Entries: 11 point defects in crystals that contain molybdenum. For each, change in volume per atom and distance to the site's neighbours as calculated with r2SCAN (VASP).

```
crystal    crystal structure                                            defect  change in volume (%)  mean distance to neighbours (Å)
W3Mo                    R-3m  12.5% Cr, +1% biaxial strain in the (0001) plane                 -0.60                            2.721
MoP                  WC type                        Re-doped, cell of 36 atoms                 -0.21                            2.447
WMoSi4                    P2                                           4.17% P                  0.09                            2.614
TaMoN2                  Pmm2                                           6.25% O                  0.51                            2.271
TiMoN2                 P-6m2                                          11.1% Nb                  0.61                            2.201
WMo                CsCl type                                          12.5% Nb                  0.64                            2.755
MoSiC2                  P3m1                                          12.5% Ga                  1.22                            2.011
Mo2AlN              P6_3/mmc                                           12.5% P                  2.59                            2.307
Al5CuMo2              P4/mmm                                            10% Hg                  2.61                            2.803
Hf2WMoO10                 Cm                                             10% N                  3.22                            2.089
WMoO6                   P4cc                         P-doped, cell of 32 atoms                  5.50                            2.311
```

In this set, change in volume per atom does not follow distance to the site's neighbours in any clear way. Al5CuMo2 with 10% Hg has the largest distance to the site's neighbours in the table, 2.803 Å. MoSiC2 with 12.5% Ga has the smallest, 2.011 Å.